Crystals that contain arsenic: volume per atom and Young's modulus

For 9 crystals that contain arsenic, the following table gives the volume per atom and Young's modulus as calculated with r2SCAN in VASP.

| crystal | structure | volume per atom (Å³) | Young's modulus (GPa) |
|---|---|---|---|
| Be2SiGeAsP3 | P1 | 17.6 | 167.67 |
| Al2AsP | Pmn2_1 | 21.6 | 122.26 |
| AlGa2As3 | I-4m2 | 22.8 | 114.97 |
| Cd2Ge2AsP3 | C2 | 23.1 | 94.42 |
| In2AsN | P-4m2 | 21.4 | 86.18 |
| AlIn4As5 | I-4m2 | 27.3 | 80.92 |
| GaCdAsSe | R3m | 25.5 | 74.14 |
| In3SbAs2 | P3m1 | 30.7 | 66.16 |
| K4NiPdAs4 | C2/m | 27.3 | 33.43 |

Of all the crystals in the table, In3SbAs2 has the largest volume per atom at 30.7 Å³, while Be2SiGeAsP3 has the smallest volume per atom at 17.6 Å³. A higher Young's modulus mostly goes with a smaller volume per atom in this table, although the trend is not strict. Not all crystals follow this pattern. The Young's modulus is higher for AlGa2As3 (114.97 GPa) than for In2AsN (86.18 GPa), whereas the volume per atom of AlGa2As3 (22.8 Å³) is larger than that of In2AsN (21.4 Å³).